Calculated elastic constant C11, Poisson's ratio and lattice parameter a for crystals with the cubic perovskite structure

Each row is one of 13 crystals with the cubic perovskite structure. The elastic constant C11, Poisson's ratio and lattice parameter a come from calculations with PET-MAD-S 1.6. The program was UPET 0.3.1.

| crystal | C11 (GPa) | Poisson's ratio | a (Å) |
|---|---|---|---|
| LiSrH3 | 92.86 | 0.054 | 3.8013 |
| KMgF3 | 157.66 | 0.230 | 3.9752 |
| NaMoO3 | 369.50 | 0.279 | 3.8644 |
| SrMoO3 | 311.31 | 0.305 | 3.9705 |
| NaMoN3 | 411.59 | 0.312 | 3.9428 |
| RbHgCl3 | 55.64 | 0.330 | 5.2894 |
| NaMoC3 | 402.35 | 0.345 | 4.0665 |
| KBaF3 | 143.75 | 0.353 | 4.6565 |
| TlPbI3 | 42.38 | 0.354 | 6.2615 |
| LiPbBr3 | 45.06 | 0.385 | 5.8941 |
| NaMoS3 | 180.43 | 0.398 | 4.7423 |
| BaCuF3 | 110.77 | 0.407 | 4.2167 |
| NaMoSe3 | 69.34 | 0.466 | 4.9874 |

Of all the crystals here, NaMoSe3 has the highest Poisson's ratio: 0.466. At the other end sits LiSrH3, with 0.054. Crystals with a higher Poisson's ratio tend to have a larger lattice parameter a as well. The rule is not strict. BaCuF3 is an exception. Its Poisson's ratio is higher than that of RbHgCl3 (0.407 against 0.330). Yet its lattice parameter a is smaller: 4.2167 Å against 5.2894 Å. A near match in Poisson's ratio (0.353 for KBaF3, 0.354 for TlPbI3) does not mean a near match in lattice parameter a. Here it is 4.6565 Å against 6.2615 Å.